## Density of states near the Fermi level and work function of films with (311) faces

We calculated the density of states near the Fermi level and work function of 10 films with (311) faces. The method was PBEsol. The program was the unnamed code. The results are collected in the table below.

| crystal | crystal structure | film | DOS within 0.2 eV of the Fermi level (states/eV per atom) | work function (eV) |
|---|---|---|---|---|
| AlAg3(311) | – | 10 Å, Al at the surface | 0.361 | 4.412 |
| Ag(311) | fcc | 7.3 Å | 0.265 | 4.309 |
| NiSi2(311) | – | 15 Å, Si at the surface | 0.208 | 4.942 |
| Ni9Si16Ge2(311) | – | 15 Å, Ge at the surface | 0.199 | 4.721 |
| Ag3Pd(311) | – | 10 Å, Pd at the surface | 0.382 | 4.907 |
| Ag3Pt(311) | – | 10 Å, Pt at the surface | 0.466 | 5.510 |
| Ir(311) | fcc | 13.9 Å | 1.116 | 5.368 |
| Al2Ni9Si16(311) | – | 15 Å, Al at the surface | 0.326 | 4.766 |
| Ni9Si16Sn2(311) | – | 15 Å, Sn at the surface | 0.197 | 4.379 |
| Pd(311) | fcc | 10.5 Å | 2.185 | 5.054 |

Let us start with the density of states near the Fermi level. Pd(311) has the highest density of states near the Fermi level in the table, at 2.185 states/eV per atom. Ni9Si16Sn2(311) has the lowest, at 0.197 states/eV per atom. A pattern appears when we sort by density of states near the Fermi level. As the density of states near the Fermi level becomes higher, the work function mostly becomes larger. Some crystals may break the pattern. Take AlAg3(311) and NiSi2(311) as a counterexample. Their density of states near the Fermi level values are 0.361 states/eV per atom and 0.208 states/eV per atom. Their work function values are 4.412 eV and 4.942 eV. So AlAg3(311) has the higher density of states near the Fermi level, but its work function is smaller. Ag(311) and Ni9Si16Ge2(311) give a further exception. Look first at the density of states near the Fermi level. Ag(311) has 0.265 states/eV per atom, and Ni9Si16Ge2(311) has 0.199 states/eV per atom. Now look at the work function. Ag(311) has 4.309 eV, and Ni9Si16Ge2(311) has 4.721 eV. So the work function of Ag(311) is smaller, even though its density of states near the Fermi level is higher. Now split the table into two groups. 4 crystals contain silicon. Their mean density of states near the Fermi level is 0.233 states/eV per atom. The remaining crystals have a mean density of states near the Fermi level of 0.796 states/eV per atom.